### Table of ionisation energy, electron affinity and minimum direct gap for films with (001) faces

Calculations with HSE06, run in VASP 6.6.1, provide the ionisation energy, electron affinity and minimum direct gap of the 10 films with (001) faces below. A separate method, PBEsol, supplies the relaxed crystal structures used here.

```
crystal      crystal structure                    film  ionisation energy (eV)  electron affinity (eV)  minimum direct gap (eV)
PtSnS(001)               P2_13                   9.2 Å                     5.5                   4.367                    1.229
SnS2(001)                Fd-3m                  10.3 Å                     6.6                   4.812                    1.760
CaTe(001)            rock salt                  15.7 Å                     5.1                   2.626                    2.451
SnF2(001)             P4_12_12                  10.2 Å                     6.1                   2.219                    3.930
Ta2O5(001)                C2/c                   5.4 Å                     8.5                   4.517                    4.110
NbInO4(001)               P2/c                   5.1 Å                     8.0                   3.776                    4.464
HfTiO4(001)                  –   7 Å, O at the surface                     8.2                   3.528                    5.042
CaBr2(001)                Pnnm                   6.5 Å                     7.0                   1.828                    5.246
HfO2(001)               rutile                   9.6 Å                     7.2                   1.748                    5.420
KCl(001)                     –  12 Å, K at the surface                     7.2                   0.981                    6.237
```

A larger minimum direct gap generally goes along with a smaller electron affinity in this table, although the trend is not strict. One exception involves Ta2O5(001) and CaTe(001). The minimum direct gap of Ta2O5(001) (4.110 eV) exceeds that of CaTe(001) (2.451 eV), while its electron affinity (4.517 eV) is larger than that of CaTe(001) (2.626 eV). At 6.237 eV, the minimum direct gap of KCl(001) is the largest in the table. The smallest minimum direct gap belongs to PtSnS(001), with 1.229 eV. The mean minimum direct gap is 2.306 eV for the 3 crystals that contain tin and 4.710 eV for all other entries.